**Values of shear modulus, mean nearest-neighbour distance and bulk modulus in crystals of space group R-3m**

Using SevenNet and SevenNet-0, we obtained the shear modulus, mean nearest-neighbour distance and bulk modulus of 14 crystals of space group R-3m, listed in the table that follows.

```json
[
  {"crystal": "Fe2NiRu", "shear modulus (GPa)": 42, "mean nearest-neighbour distance (Å)": 2.532, "bulk modulus (GPa)": 177},
  {"crystal": "Zr3Si3N8", "shear modulus (GPa)": 73, "mean nearest-neighbour distance (Å)": 1.974, "bulk modulus (GPa)": 238},
  {"crystal": "LaY4As5", "shear modulus (GPa)": 33, "mean nearest-neighbour distance (Å)": 2.941, "bulk modulus (GPa)": 71},
  {"crystal": "Zn2Al3GaO8", "shear modulus (GPa)": 83, "mean nearest-neighbour distance (Å)": 1.947, "bulk modulus (GPa)": 182},
  {"crystal": "Zr3Sn3N8", "shear modulus (GPa)": 67, "mean nearest-neighbour distance (Å)": 2.144, "bulk modulus (GPa)": 186},
  {"crystal": "Mg4Zn3O7", "shear modulus (GPa)": 70, "mean nearest-neighbour distance (Å)": 2.140, "bulk modulus (GPa)": 152},
  {"crystal": "YbPbTe2", "shear modulus (GPa)": 19, "mean nearest-neighbour distance (Å)": 3.211, "bulk modulus (GPa)": 33},
  {"crystal": "Ba4MgCdSn2", "shear modulus (GPa)": 7, "mean nearest-neighbour distance (Å)": 3.651, "bulk modulus (GPa)": 20},
  {"crystal": "Fe3Co3S8", "shear modulus (GPa)": 33, "mean nearest-neighbour distance (Å)": 2.180, "bulk modulus (GPa)": 124},
  {"crystal": "RbKSn2O3", "shear modulus (GPa)": 13, "mean nearest-neighbour distance (Å)": 2.363, "bulk modulus (GPa)": 19},
  {"crystal": "TiCr3Cu2S8", "shear modulus (GPa)": 34, "mean nearest-neighbour distance (Å)": 2.307, "bulk modulus (GPa)": 94},
  {"crystal": "TaCo2Ni", "shear modulus (GPa)": 53, "mean nearest-neighbour distance (Å)": 2.486, "bulk modulus (GPa)": 248},
  {"crystal": "Hf8C5", "shear modulus (GPa)": 79, "mean nearest-neighbour distance (Å)": 2.272, "bulk modulus (GPa)": 182},
  {"crystal": "Zr3Ge3N8", "shear modulus (GPa)": 76, "mean nearest-neighbour distance (Å)": 2.070, "bulk modulus (GPa)": 218}
]
```

Of all the entries, Zn2Al3GaO8 reaches the highest shear modulus (83 GPa), while Ba4MgCdSn2 has the lowest shear modulus (7 GPa). Broadly, where the shear modulus is higher, the mean nearest-neighbour distance is smaller.

TaCo2Ni and Fe3Co3S8 run against this pattern. TaCo2Ni has the higher shear modulus (53 GPa vs. 33 GPa), and still its mean nearest-neighbour distance, 2.486 Å, is larger than the 2.180 Å found for Fe3Co3S8. In the series Zr3Si3N8 73 GPa, Zr3Ge3N8 76 GPa, Zr3Sn3N8 67 GPa, where only one element changes down its group, the shear modulus neither rises nor falls consistently.